Crystals that contain bromine and their mean nearest-neighbour distance and density

Below are mean nearest-neighbour distance and density of 8 crystals that contain bromine, calculated with PET-OMAD-S using UPET 0.3.1. Unlike the other columns, the mean atomic mass needs no calculation beyond the formula.

```
crystal             mean nearest-neighbour distance (Å)  mean atomic mass (u)  density (g/cm³)
Cu2HgBr4 (I-42m)                                 2.4494                    92             5.79
Cs2YAgBr6 (Fm-3m)                                2.9928                    94             4.58
Rb2IBrO6 (R3m)                                   2.0273                    47             4.34
SrCaBrN (P2/m)                                   2.6517                    55             4.19
Cs2TeBr3Cl3 (Fmm2)                               2.8762                    82             4.03
Cs5Br4Cl (I4/m)                                  3.5151                   102             3.74
KBr (CsCl type)                                  3.4070                    60             3.25
K3NaBr4 (Pm-3m)                                  3.2151                    57             2.87
```

Of all entries, Cu2HgBr4 has the highest density (5.79 g/cm³) and K3NaBr4 the lowest (2.87 g/cm³). As a rule, the entries with a larger mean nearest-neighbour distance are those with a lower density. Cs2YAgBr6 and SrCaBrN go against this: Cs2YAgBr6 has the larger mean nearest-neighbour distance of the two (2.9928 Å against 2.6517 Å), yet its density is higher, 4.58 g/cm³ against 4.19 g/cm³. Another case runs against the tendency. The mean nearest-neighbour distance of Cs5Br4Cl (3.5151 Å) is larger than that of K3NaBr4 (3.2151 Å), whereas the density of Cs5Br4Cl (3.74 g/cm³) is higher than the density of K3NaBr4 (2.87 g/cm³).